The table below lists the band gaps of 15 crystals of space group Cmcm, calculated with HSE06@PBE in GPAW 26.7.0. Before these calculations, all structures had been relaxed with r2SCAN. Unlike the other columns, the mean atomic mass follows from the formula alone and was not calculated.

| crystal | mean atomic mass (u) | band gap (eV) |
|---|---|---|
| NaBH4 | 6.31 | 7.9 |
| LaY2TaO7 | 55.42 | 5.6 |
| CsLuCdTe3 | 133.85 | 2.3 |
| CsKCl2 | 60.73 | 5.9 |
| CsRbPt3S4 | 103.54 | 2.5 |
| CsAg2BrCl2 | 83.24 | 3.5 |
| BaCaSO | 56.37 | 3.2 |
| TlCdI3 | 139.50 | 2.8 |
| TlPbI3 | 158.46 | 2.8 |
| AgPbI3 | 139.15 | 2.2 |
| La3TaO7 | 64.52 | 5.4 |
| ZrAl2O5 | 28.15 | 6.8 |
| Ta3N5 | 76.61 | 2.5 |
| RbAuSe | 120.47 | 2.6 |
| C | 12.01 | 4.0 |

In general, a higher mean atomic mass goes with a smaller band gap in this table, though not in every case. One case against the tendency: CsKCl2, with a higher mean atomic mass than C (60.73 u against 12.01 u), has a band gap of 5.9 eV, which is larger than the 4.0 eV of C. In the data for TlCdI3 and CsRbPt3S4, too, the tendency does not hold. The mean atomic mass is higher for TlCdI3 (139.50 u) than for CsRbPt3S4 (103.54 u), yet the band gap of TlCdI3 is larger, with 2.8 eV against 2.5 eV. Taking only the 3 crystals that contain iodine, the mean band gap comes to 2.6 eV. The remaining crystals give 4.3 eV.